## Crystals of space group P-4m2 and their density and band gap

For 14 crystals of space group P-4m2, we calculated the density and band gap with SCAN as implemented in VASP. The column for mean atomic mass is derived from the formula, not from the calculations.

```
crystal        mean atomic mass (u)  density (g/cm³)  band gap (eV)
InAlSb2                        96.3              5.0           0.68
Ga2SbAs                        84.0              5.4           0.00
In2AsN                         79.6              6.2           0.00
AlGaIn2As4                     78.3              5.1           0.58
Ti2Al2Cu2PdPt                  72.3              8.6           0.00
PbC3                           60.8              8.4           0.00
GaIn5N6                        60.7              6.8           0.00
WSiC2                          59.0              8.4           0.00
GaBAs2                         57.6              5.4           0.64
AlIn5N6                        57.1              6.5           0.26
AlGaIn2P4                      56.3              4.1           1.70
Be2TeSe                        56.1              4.7           2.22
Ga3InN4                        47.5              6.4           1.17
MgZnS2                         38.5              3.1           3.23
```

On the whole, the band gap and the density move in opposite directions, with a larger band gap mostly matching a lower density. AlIn5N6 and Ga2SbAs run against this tendency. AlIn5N6 has the larger band gap of the two (0.26 eV against 0.00 eV), yet its density is higher (6.5 g/cm³ against 5.4 g/cm³). Ga3InN4 and AlGaIn2As4 likewise run against the tendency. With 1.17 eV, Ga3InN4 has a larger band gap than AlGaIn2As4, which has 0.58 eV. Nevertheless, the density of Ga3InN4 is higher: 6.4 g/cm³ versus 5.1 g/cm³.